## Results for films that contain nickel: work function and density of states near the Fermi level

Using rev-vdW-DF2 in CP2K 2026.2, we computed the work function and density of states near the Fermi level of 8 films that contain nickel. The table summarizes these results. Before computing these properties, we relaxed each structure with PBEsol.

```
crystal,crystal structure,film,work function (eV),DOS within 0.2 eV of the Fermi level (states/eV per atom)
NiSi2(111),fluorite,9.3 Å,4.7,0.344
Al3Ni2Pt(100),Cmmm,6.2 Å,5.0,0.463
NiPdSi4(11-20),R-3m,5.9 Å,5.1,0.465
Al3Ni(010),C2/m,4.2 Å,4.7,0.474
YNi2B2C(100),I4/mmm,7.0 Å,4.4,0.482
CoNiRuGe6(110),Imm2,13.1 Å,4.5,0.491
CoNiSi4(11-20),R-3m,3.8 Å,4.7,0.498
Sc5NiAg4(110),–,"9 Å, Ag at the surface",3.7,0.986
```

The work function spans from 3.7 eV for Sc5NiAg4(110) to 5.1 eV for NiPdSi4(11-20). In most cases, the crystals with a higher density of states near the Fermi level have a smaller work function. NiPdSi4(11-20) and NiSi2(111) form an exception. NiPdSi4(11-20) leads in density of states near the Fermi level, with 0.465 states/eV per atom against 0.344 states/eV per atom. Its work function is larger nonetheless, with 5.1 eV against 4.7 eV. The 3 crystals that contain silicon have a mean work function of 4.8 eV. The remaining crystals average 4.5 eV.